For 13 crystals of space group Cm we calculated bulk modulus, longitudinal speed of sound, Debye temperature and formation energy with SevenNet-l3i5, using SevenNet, and collected the results in the table.

```
crystal      bulk modulus (GPa)  longitudinal speed of sound (km/s)  elastic Debye temperature (K)  formation energy (eV/atom)
ZnHg5Te3Se3                37.6                                 2.7                         132.27                       -0.23
Hf2MnAs2                   86.0                                 3.5                         233.40                       -0.73
Ta2Nb4S15                  36.7                                 3.9                         248.27                       -0.69
Ni2Pt7Ir                  160.3                                 3.6                         255.23                        0.07
NbW2Mo2                   258.7                                 5.1                         283.98                       -0.09
Si5Ge6Pb                   64.6                                 4.8                         299.09                        0.09
Zn3CuO4                   120.8                                 5.3                         310.69                       -1.13
AlGa6As5P2                 64.7                                 4.9                         313.31                       -0.39
MgZnCdO3                  111.6                                 5.5                         351.99                       -1.67
Y4AlGaN6                  113.6                                 5.9                         377.04                       -1.27
TaNbP2                    202.5                                 6.2                         441.85                       -0.97
Mg2TiSiO6                  90.8                                 7.0                         582.29                       -2.80
Al5GaPN5                  159.7                                 8.6                         675.15                       -1.00
```

Si5Ge6Pb tops the table in formation energy with 0.09 eV/atom, while Mg2TiSiO6 comes last with -2.80 eV/atom. In most pairs, the crystal with the higher longitudinal speed of sound has the lower formation energy. NbW2Mo2 and Hf2MnAs2 go against this. The longitudinal speed of sound is 5.1 km/s for NbW2Mo2 and 3.5 km/s for Hf2MnAs2, while the formation energy is -0.09 eV/atom for NbW2Mo2 and -0.73 eV/atom for Hf2MnAs2, so NbW2Mo2 has the higher formation energy despite its higher longitudinal speed of sound.